Longitudinal speed of sound, elastic constant C12, elastic constant C11 and maximum zone-centre phonon frequency without LO shift, calculated for crystals of space group R3 that contain germanium

The table gives longitudinal speed of sound, elastic constant C12, elastic constant C11 and maximum zone-centre phonon frequency without LO shift for 14 crystals of space group R3 that contain germanium, calculated with SevenNet-l3i5 in SevenNet 0.13.0.

| crystal | longitudinal speed of sound (km/s) | C12 (GPa) | C11 (GPa) | max. phonon at Γ, no LO shift (cm⁻¹) |
|---|---|---|---|---|
| Mg2GeSnSe6 | 3.87 | 50.09 | 84 | 214.92 |
| Mg2GeSnS6 | 5.34 | 59.64 | 114 | 331.95 |
| Ru8Si7Ge | 4.90 | 87.24 | 229 | 440.96 |
| Ru4Si3Ge | 4.92 | 98.34 | 233 | 416.39 |
| In2GeSnO6 | 5.31 | 112.98 | 214 | 578.39 |
| Os4Si3Ge | 4.21 | 117.95 | 271 | 424.16 |
| MgCdGeSnO6 | 5.97 | 122.77 | 272 | 625.79 |
| MgIn2GeO6 | 6.27 | 124.50 | 278 | 625.46 |
| MgZnGe2O6 | 6.89 | 133.51 | 316 | 658.51 |
| Zn2GePbO6 | 5.72 | 139.00 | 270 | 591.04 |
| Ni4Si3Ge | 5.45 | 139.60 | 220 | 353.80 |
| Ni8Si7Ge | 5.69 | 152.64 | 227 | 363.87 |
| Al2CdGeO6 | 7.41 | 156.06 | 346 | 704.30 |
| Ir8Si7Ge | 4.58 | 228.80 | 299 | 379.37 |

Of all entries, Al2CdGeO6 has the highest elastic constant C11 (346 GPa) and Mg2GeSnSe6 the lowest (84 GPa). Crystals with a higher maximum zone-centre phonon frequency without LO shift mostly have a higher elastic constant C11 as well. In2GeSnO6 and Ir8Si7Ge go against this tendency. The maximum zone-centre phonon frequency without LO shift of In2GeSnO6 is 578.39 cm⁻¹ and that of Ir8Si7Ge is 379.37 cm⁻¹, but the elastic constant C11 of In2GeSnO6, 214 GPa, is lower than that of Ir8Si7Ge, 299 GPa. Averaged over the 4 crystals that contain tin, the elastic constant C11 is 171 GPa, against 269 GPa for the rest.